The following table gives the maximum atomic spin moment, distance to the site's neighbours and change in volume per atom of 10 point defects in crystals that contain nitrogen. The values are results of PBE calculations carried out in the unnamed plane-wave code.

```json
[
  {"crystal": "Al2Ga3InN6", "crystal structure": "Cm", "defect": "25% Mn", "max. spin moment of an atom (μB)": 3.1, "mean distance to neighbours (Å)": 2.00, "change in volume (%)": 0.9},
  {"crystal": "CrN", "crystal structure": "I4/mmm", "defect": "S-doped, cell of 32 atoms", "max. spin moment of an atom (μB)": 2.1, "mean distance to neighbours (Å)": 2.30, "change in volume (%)": 3.2},
  {"crystal": "ZrHfCrN3", "crystal structure": "P3m1", "defect": "Mo-doped, cell of 36 atoms", "max. spin moment of an atom (μB)": 2.0, "mean distance to neighbours (Å)": 2.21, "change in volume (%)": 1.0},
  {"crystal": "HfTaCr4N6", "crystal structure": "P3m1", "defect": "8.33% Ru", "max. spin moment of an atom (μB)": 1.8, "mean distance to neighbours (Å)": 2.23, "change in volume (%)": 0.8},
  {"crystal": "Zr3Hf3N4O6", "crystal structure": "Cm", "defect": "16.7% V", "max. spin moment of an atom (μB)": 0.8, "mean distance to neighbours (Å)": 2.08, "change in volume (%)": -1.7},
  {"crystal": "Li2PNO6", "crystal structure": "R32", "defect": "12.5% Pt", "max. spin moment of an atom (μB)": 0.7, "mean distance to neighbours (Å)": 2.40, "change in volume (%)": 3.1},
  {"crystal": "ScGa2N3", "crystal structure": "P6_3mc", "defect": "C-doped, cell of 48 atoms", "max. spin moment of an atom (μB)": 0.4, "mean distance to neighbours (Å)": 2.07, "change in volume (%)": 0.5},
  {"crystal": "Ti3Sn3N8", "crystal structure": "P-6", "defect": "6.25% C", "max. spin moment of an atom (μB)": 0.3, "mean distance to neighbours (Å)": 2.01, "change in volume (%)": 1.4},
  {"crystal": "Ba3SrH6Se12N2", "crystal structure": "P-6", "defect": "P-doped, cell of 24 atoms", "max. spin moment of an atom (μB)": 0.1, "mean distance to neighbours (Å)": 1.64, "change in volume (%)": -0.1},
  {"crystal": "Ca2Mg4AsN3", "crystal structure": "Cm", "defect": "La-doped, cell of 30 atoms", "max. spin moment of an atom (μB)": 0.0, "mean distance to neighbours (Å)": 2.82, "change in volume (%)": 4.9}
]
```

On the whole, the change in volume per atom is larger where the distance to the site's neighbours is larger. The tendency fails for HfTaCr4N6 with 8.33% Ru relative to Ti3Sn3N8 with 6.25% C: the distance to the site's neighbours is larger for HfTaCr4N6 with 8.33% Ru (2.23 Å, as against 2.01 Å), whereas the change in volume per atom is smaller (0.8 %, as against 1.4 %). No crystal in the table exceeds La-doped Ca2Mg4AsN3 in change in volume per atom (4.9 %), and none falls below Zr3Hf3N4O6 with 16.7% V (-1.7 %). Averaged over the 3 crystals that contain hafnium, the change in volume per atom is 0.0 %, against 2.0 % for the others.